Results for degree of spin polarisation near the Fermi level and net spin moment per atom of crystals of four elements

The table below lists the degree of spin polarisation near the Fermi level and net spin moment per atom of 13 crystals of four elements. All values were calculated with PBE using CP2K 2026.2. All calculations were performed on structures that had been relaxed with PBEsol beforehand.

```
crystal      structure  degree of spin polarisation (%)  net moment per atom (μB)
RuSnPb2O6         C2/m                            96.70                       0.2
La2ScRuO6         I4/m                            96.66                       0.1
TaCrWN3            P-6                            74.33                       0.4
Sc2MnSO3         P-6m2                            56.91                       0.7
CrFeCu2Sb2        P4mm                            45.04                       1.1
BaNbMnBi2        I-4m2                            39.91                       0.4
ZrRuPb2O6       P4/mmm                            20.01                       0.2
Hf2CoPt3Si4       C222                            15.33                       0.1
MnCu2SnSe4       I-42m                             9.06                       0.6
Mn2AgAuAs2       P-4m2                             8.31                       1.2
MnAgPtSn         F-43m                             6.33                       1.0
Hf2CoNi3Si4       C222                             4.07                       0.1
Mn2Cu2SbAs        P4mm                             2.77                       0.0
```

No clear relation between the net spin moment per atom and the degree of spin polarisation near the Fermi level can be discerned in this table. The degree of spin polarisation near the Fermi level ranges from 2.77 % for Mn2Cu2SbAs to 96.70 % for RuSnPb2O6. A mean degree of spin polarisation near the Fermi level of 71.12 % is obtained for the 3 crystals that contain ruthenium, as compared with 26.21 % for the others. Some of these crystals exist only on paper, and calculations of this kind do not show which of them can be made.